Consider 16 films with (100) faces that contain oxygen. For each of them, mean nearest-neighbour distance and surface energy were calculated with SevenNet-0, using SevenNet, and the results are collected in the table.

```
crystal          crystal structure    film  mean nearest-neighbour distance (Å)  surface energy (J/m²)
ZrSiO4(100)                  I-4m2   3.8 Å                                1.786                   0.50
VO2(100)                    rutile  11.5 Å                                1.850                   0.64
NbAlO4(100)                   C2/m  17.4 Å                                1.880                   1.31
Li3Al2GaO6(100)               C2/m   8.7 Å                                1.885                   1.79
GeSnO4(100)                   Cmmm   6.5 Å                                1.908                   0.79
IrO2(100)                   rutile   4.5 Å                                1.922                   1.04
ZrTiO4(100)                   Pmma   5.8 Å                                1.933                   0.65
GaInO3(100)                   C2/m   6.4 Å                                1.934                   0.36
RhIrO4(100)                   Cmmm   9.6 Å                                1.953                   1.04
Mg2SnO4(100)                  Pbam  13.0 Å                                2.025                   1.42
ZrO2(100)                   Pca2_1  10.6 Å                                2.040                   1.02
SrNb2PbO6(100)               I-42m  11.5 Å                                2.104                   0.67
BaSrHf2O6(100)               I-42m  11.6 Å                                2.147                   1.16
Al2In2S5O(100)                  C2   4.5 Å                                2.274                   0.42
LaCuSeO(100)                P4/nmm   8.1 Å                                2.350                   0.63
LaCuSbO(100)                P4/nmm   8.2 Å                                2.419                   0.43
```

The mean nearest-neighbour distance ranges from 1.786 Å for ZrSiO4(100) up to 2.419 Å for LaCuSbO(100). Comparing mean nearest-neighbour distance with surface energy row by row, no consistent pattern appears. Both GaInO3(100) and RhIrO4(100) have close values of mean nearest-neighbour distance (1.934 Å and 1.953 Å), yet GaInO3(100) has a surface energy of 0.36 J/m² and RhIrO4(100) one of 1.04 J/m².